This table covers 7 bismuth vacancies in crystals that contain bismuth. Its columns hold the outward shift of the neighbours and density of states near the Fermi level, which we obtain from r2SCAN calculations in VASP.

```
crystal,crystal structure,defect,mean outward shift of neighbours (Å),DOS within 0.4 eV of the Fermi level (states/eV per atom)
CoBi,NiAs type,"Bi vacancy, cell of 31 atoms",0.05,1.00
Nb3Bi,Pm-3n,"Bi vacancy, cell of 31 atoms",-0.06,0.87
Rh2Bi,antifluorite,"Bi vacancy, cell of 23 atoms",-0.48,0.72
Au2Bi,cubic Laves,"Bi vacancy, cell of 23 atoms",-0.06,0.32
TaBiSN2,P-6m2,"Bi vacancy, cell of 29 atoms",0.36,0.29
La2BiO2,I4/mmm,"Bi vacancy, cell of 24 atoms",-0.04,0.22
Ga2InBi2Sb,P3m1,"Bi vacancy (next to 3 Ga and 1 In), cell of 23 atoms",-0.20,0.21
```

The outward shift of the neighbours is largest for the Bi vacancy in TaBiSN2 and smallest for the Bi vacancy in Rh2Bi: 0.36 Å against -0.48 Å. Here the outward shift of the neighbours gives no clear guide to the density of states near the Fermi level.